Calculated values of band gap, electron affinity and ionisation energy for 11 films with (010) faces are collected in the table. The calculations used LDA in VASP. All structures come from an earlier relaxation with PBEsol, a different method.

| crystal | crystal structure | film | band gap (eV) | electron affinity (eV) | ionisation energy (eV) |
|---|---|---|---|---|---|
| CsRbSiI5Br(010) | Imm2 | 15.9 Å | 0.23 | 5.533 | 5.76 |
| Ta2O5(010) | Cmmm | 19.5 Å | 0.82 | 5.115 | 5.94 |
| TiO2(010) | Pbca | 4.6 Å | 3.29 | 5.100 | 8.39 |
| Cu2GeS3(010) | Cc | 16.7 Å | 0.41 | 4.883 | 5.29 |
| ScAl2InO6(010) | P2_1/c | 5.1 Å | 2.08 | 4.522 | 6.60 |
| Ge3TeSeS(010) | Cm | 9.9 Å | 0.58 | 4.388 | 4.97 |
| AlIn4As2P3(010) | Cm | 8.3 Å | 1.17 | 4.230 | 5.40 |
| LiGaS2(010) | Pna2_1 | 7.9 Å | 2.78 | 3.761 | 6.54 |
| Pb5SeS4(010) | Immm | 11.9 Å | 0.97 | 3.660 | 4.63 |
| GePbSeS(010) | Pmn2_1 | 11.5 Å | 0.61 | 3.253 | 3.86 |
| PbF2(010) | Pnma | 7.7 Å | 4.26 | 2.654 | 6.92 |

A tendency is clear: where the ionisation energy is higher, the band gap is mostly larger too. CsRbSiI5Br(010) runs against this: its ionisation energy is higher than that of Pb5SeS4(010) (5.76 eV against 4.63 eV), yet its band gap, 0.23 eV, is smaller than the 0.97 eV of Pb5SeS4(010).

A mean ionisation energy of 4.49 eV belongs to the 3 crystals that contain selenium. For the remaining crystals it is 6.36 eV. At the top of the range, TiO2(010) reaches an ionisation energy of 8.39 eV. At the bottom stands GePbSeS(010) with 3.86 eV.